### Table of mean nearest-neighbour distance, Debye temperature, Young's modulus and density for crystals of three elements

For 15 crystals of three elements, the table gives mean nearest-neighbour distance, Debye temperature, Young's modulus and density as calculated with PBE in the unnamed code.

| crystal | structure | mean nearest-neighbour distance (Å) | elastic Debye temperature (K) | Young's modulus (GPa) | density (g/cm³) |
|---|---|---|---|---|---|
| Ta4AsP3 | C2 | 2.5418 | 419.5 | 294 | 11.353 |
| ZrHfN2 | C2/m | 2.2704 | 550.0 | 375 | 10.346 |
| Hf3Pb3N8 | Imm2 | 2.1809 | 345.7 | 173 | 10.208 |
| FeCo2Ni | P4/mmm | 2.4967 | 487.3 | 241 | 8.685 |
| Hf3GeO8 | P2/m | 2.0183 | 503.4 | 263 | 8.426 |
| BaSnO3 | cubic perovskite | 2.2610 | 482.4 | 218 | 6.933 |
| ZnHg2Te3 | Imm2 | 2.7468 | 153.4 | 40 | 6.878 |
| In3BN4 | Cmc2_1 | 1.8668 | 443.0 | 169 | 6.717 |
| AlIn2N3 | P3m1 | 2.0343 | 452.6 | 165 | 5.825 |
| Sc2Sn2Te5 | Cm | 2.9381 | 204.6 | 53 | 5.530 |
| Sc3InN4 | Cmmm | 2.2529 | 703.0 | 310 | 5.344 |
| ZrVSi2 | Pmmm | 2.6524 | 418.4 | 138 | 5.284 |
| TiNiSi | half-Heusler | 2.4151 | 577.5 | 234 | 5.154 |
| Sn4Se5S3 | Cm | 2.6681 | 226.4 | 52 | 4.993 |
| LiZnAs | half-Heusler | 2.5834 | 373.2 | 97 | 4.606 |

Of all entries, ZrHfN2 has the highest Young's modulus (375 GPa) and ZnHg2Te3 the lowest (40 GPa). The Young's modulus mostly rises with the Debye temperature: a higher Debye temperature tends to mean a higher Young's modulus. Compare BaSnO3 with Ta4AsP3: Debye temperature 482.4 K against 419.5 K, Young's modulus 218 GPa against 294 GPa. The Debye temperature of BaSnO3 is higher, and still its Young's modulus is lower. Ta4AsP3 and ZrVSi2 have nearly the same Debye temperature, 419.5 K and 418.4 K, but clearly different Young's moduli, 294 GPa and 138 GPa.